# A table of transverse speed of sound, formation energy and estimated Vickers hardness for crystals that contain arsenic

Calculations with LDA, carried out in Quantum ESPRESSO, give the transverse speed of sound, formation energy and estimated Vickers hardness of the 15 crystals that contain arsenic listed below.

```json
[
  {"crystal": "BAs", "structure": "zinc blende", "transverse speed of sound (km/s)": 5.0, "formation energy (eV/atom)": -0.024, "estimated Vickers hardness (GPa)": 20},
  {"crystal": "AlB3As2P2", "structure": "R3m", "transverse speed of sound (km/s)": 5.0, "formation energy (eV/atom)": -0.135, "estimated Vickers hardness (GPa)": 15},
  {"crystal": "Al4AsP3", "structure": "R3m", "transverse speed of sound (km/s)": 4.1, "formation energy (eV/atom)": -0.564, "estimated Vickers hardness (GPa)": 7},
  {"crystal": "Al4AsP3", "structure": "P-43m", "transverse speed of sound (km/s)": 4.1, "formation energy (eV/atom)": -0.566, "estimated Vickers hardness (GPa)": 7},
  {"crystal": "Al4AsP3", "structure": "P3m1", "transverse speed of sound (km/s)": 4.0, "formation energy (eV/atom)": -0.560, "estimated Vickers hardness (GPa)": 7},
  {"crystal": "Al3AsP2", "structure": "I-4m2", "transverse speed of sound (km/s)": 4.0, "formation energy (eV/atom)": -0.553, "estimated Vickers hardness (GPa)": 7},
  {"crystal": "Al3AsP2", "structure": "P3m1", "transverse speed of sound (km/s)": 4.0, "formation energy (eV/atom)": -0.552, "estimated Vickers hardness (GPa)": 7},
  {"crystal": "Al2AsP", "structure": "I-42d", "transverse speed of sound (km/s)": 3.8, "formation energy (eV/atom)": -0.534, "estimated Vickers hardness (GPa)": 7},
  {"crystal": "Al3As2P", "structure": "Imm2", "transverse speed of sound (km/s)": 3.6, "formation energy (eV/atom)": -0.510, "estimated Vickers hardness (GPa)": 7},
  {"crystal": "Al3As2P", "structure": "I-4m2", "transverse speed of sound (km/s)": 3.6, "formation energy (eV/atom)": -0.506, "estimated Vickers hardness (GPa)": 7},
  {"crystal": "Al4As3P", "structure": "P-43m", "transverse speed of sound (km/s)": 3.5, "formation energy (eV/atom)": -0.498, "estimated Vickers hardness (GPa)": 6},
  {"crystal": "AlAs", "structure": "zinc blende", "transverse speed of sound (km/s)": 3.3, "formation energy (eV/atom)": -0.469, "estimated Vickers hardness (GPa)": 6},
  {"crystal": "Ga3As2P", "structure": "I-4m2", "transverse speed of sound (km/s)": 3.1, "formation energy (eV/atom)": -0.338, "estimated Vickers hardness (GPa)": 7},
  {"crystal": "In3AsP2", "structure": "I-4m2", "transverse speed of sound (km/s)": 2.5, "formation energy (eV/atom)": -0.206, "estimated Vickers hardness (GPa)": 5},
  {"crystal": "In2AsP", "structure": "I-42d", "transverse speed of sound (km/s)": 2.4, "formation energy (eV/atom)": -0.207, "estimated Vickers hardness (GPa)": 5}
]
```

Taken on their own, the 11 crystals that contain aluminium give a mean transverse speed of sound of 3.9 km/s, against 3.2 km/s for the rest. In most cases, a crystal with a higher estimated Vickers hardness also has a higher transverse speed of sound. Against this trend, Ga3As2P has a higher estimated Vickers hardness than Al4As3P (7 GPa and 6 GPa), but a transverse speed of sound that is lower, 3.1 km/s as opposed to 3.5 km/s.